Calculated Debye temperature, estimated Vickers hardness, longitudinal speed of sound and band gap for crystals that contain arsenic

The table lists Debye temperature, estimated Vickers hardness, longitudinal speed of sound and band gap for 6 crystals that contain arsenic, calculated with PBE in VASP.

```
crystal           elastic Debye temperature (K)  estimated Vickers hardness (GPa)  longitudinal speed of sound (km/s)  band gap (eV)
Ga4Sb3As (P-43m)                          262.6                                 5                                4.13            0.0
In5As2P3 (I-4m2)                          263.8                                 4                                4.34            0.0
Ga3AlAs4 (P-43m)                          338.0                                 6                                5.00            0.5
Ga3AsP2 (Imm2)                            387.6                                 7                                5.52            1.0
Al2AsP (P2_13)                            454.3                                 7                                6.38            0.7
BAs (wurtzite)                            675.8                                19                                7.68            1.1
```

Where the estimated Vickers hardness is higher, the band gap is larger in most cases.